## Calculated volume per atom and formation energy for a set of crystals that contain sulfur

Using LDA within SIESTA 5.4.2, we calculated the volume per atom and formation energy of 10 crystals that contain sulfur. The results are collected in the table. The mean atomic mass requires no calculation and is obtained from the chemical formula. The densities given here may be slightly too high, since LDA usually yields volumes a little smaller than measured.

| crystal | structure | mean atomic mass (u) | volume per atom (Å³) | formation energy (eV/atom) |
|---|---|---|---|---|
| Zn3CuS4 | P-43m | 48 | 18.36 | -0.67 |
| Li2MnSnS4 | I-42m | 39 | 20.46 | -0.92 |
| Al2SeS2 | P-3m1 | 39 | 21.35 | -0.95 |
| ZnCd4Te2S3 | I4mm | 87 | 21.42 | -0.43 |
| LiSbS2 | Pmmm | 48 | 21.72 | -0.61 |
| ZnCd2SeS2 | P3m1 | 72 | 23.39 | -0.68 |
| Li3TaS4 | P-43m | 41 | 25.87 | -1.23 |
| Cd5TeSe2S2 | R3m | 91 | 27.13 | -0.52 |
| Cd4TeSe2S | Cm | 96 | 27.86 | -0.49 |
| BiSbS2I2 | Pmn2_1 | 108 | 28.02 | -0.69 |

Of all entries, BiSbS2I2 shows the largest volume per atom, 28.02 Å³, whereas the volume per atom of Zn3CuS4, 18.36 Å³, is the smallest. A higher mean atomic mass is, for the most part, accompanied by a larger volume per atom. This tendency is not without exceptions. Although ZnCd4Te2S3 has the higher mean atomic mass (87 u against 41 u for Li3TaS4), its volume per atom of 21.42 Å³ is smaller than that of Li3TaS4, 25.87 Å³. Averaged over the 3 crystals that contain zinc, the volume per atom is 21.06 Å³. The other crystals average 24.63 Å³.